What follows is a table of 14 sheets that contain titanium with their mean nearest-neighbour distance, layer spacing and energy above the bulk. None of the values is measured. All were calculated at the PET-MAD-S 1.6+D3(BJ) level using UPET.

| crystal | form | mean nearest-neighbour distance (Å) | layer spacing (Å) | energy above the bulk (J/m²) |
|---|---|---|---|---|
| TiPt2Se4S2 | 2 layers | 2.441 | 5.763 | 0.47 |
| Hf3TiSe8 | 2 layers | 2.611 | 6.159 | 0.37 |
| Ti2BrN2Cl | 2 layers | 2.172 | 8.106 | 0.29 |
| TiSn2S6 | 2 layers | 2.498 | 5.857 | 0.36 |
| TiSn4S10 | 2 layers | 2.524 | 5.896 | 0.35 |
| ZrHfTiS6 | 2 layers | 2.463 | 5.773 | 0.40 |
| TiBrN | 2 layers | 2.197 | 8.342 | 0.29 |
| Ti2AsPCl2 | 2 layers | 2.442 | 5.928 | 0.48 |
| Hf4TiSe10 | 2 layers | 2.627 | 6.175 | 0.37 |
| TiMo3Se2S6 | 2 layers | 2.424 | 6.221 | 0.46 |
| TiAsCl | 3 layers | 2.493 | 5.924 | 0.52 |
| Hf2TiSnS8 | 2 layers | 2.498 | 5.843 | 0.37 |
| TiCdCl6 | 2 layers | 2.382 | 5.805 | 0.21 |
| Hf2TiS6 | 2 layers | 2.475 | 5.803 | 0.41 |

Knowing the layer spacing of a crystal in this table tells us little about its energy above the bulk. With layer spacings of 5.857 Å and 5.924 Å, TiSn2S6 and TiAsCl are nearly level, whereas their energies above the bulk of 0.36 J/m² and 0.52 J/m² are not.